**Computed effective electron mass and band gap of crystals that contain aluminium**

The table below lists effective electron mass and band gap for 12 crystals that contain aluminium. These are calculated values, obtained with rSCAN using GPAW. For the structures themselves, a relaxation with PBEsol was done first, and these calculations start from it. The mean atomic mass is listed for reference. It is fixed by the formula rather than computed.

<table>
<tr><th>crystal</th><th>electron mass (mₑ)</th><th>band gap (eV)</th><th>mean atomic mass (u)</th></tr>
<tr><td>Al2O3 (R-3c)</td><td>0.391</td><td>7.0</td><td>20.4</td></tr>
<tr><td>LuAlO3 (R3c)</td><td>0.412</td><td>6.0</td><td>50.0</td></tr>
<tr><td>Al2GaInO6 (R3)</td><td>0.313</td><td>3.9</td><td>33.5</td></tr>
<tr><td>ZnAl4CdO8 (F-43m)</td><td>0.348</td><td>3.9</td><td>29.6</td></tr>
<tr><td>CaAl2Se4 (I-4)</td><td>0.307</td><td>3.5</td><td>58.6</td></tr>
<tr><td>YAl4GaN6 (Cm)</td><td>0.287</td><td>3.3</td><td>29.2</td></tr>
<tr><td>Ba3HfAl2O8 (Cm)</td><td>0.526</td><td>3.2</td><td>55.2</td></tr>
<tr><td>Al4GaInN6 (Cm)</td><td>0.271</td><td>2.9</td><td>31.4</td></tr>
<tr><td>Al2AsP (P3m1)</td><td>0.334</td><td>1.6</td><td>40.0</td></tr>
<tr><td>AlGaIn2S6 (P-6m2)</td><td>0.153</td><td>0.8</td><td>51.9</td></tr>
<tr><td>AlGa2Sb2P (I-4m2)</td><td>0.196</td><td>0.8</td><td>73.5</td></tr>
<tr><td>Al3GaInBP6 (Cm)</td><td>0.274</td><td>0.7</td><td>38.5</td></tr>
</table>

Ba3HfAl2O8 has the largest effective electron mass, at 0.526 mₑ, while AlGaIn2S6 has the smallest, at 0.153 mₑ. In most cases, a crystal whose band gap is larger also has an effective electron mass that is larger.

Al2GaInO6 goes against this. Its band gap is larger than that of Ba3HfAl2O8 (3.9 eV against 3.2 eV), yet its effective electron mass is smaller (0.313 mₑ against 0.526 mₑ). Among the crystals, 5 contain oxygen. Their average effective electron mass is 0.398 mₑ, against 0.260 mₑ for the rest of the table.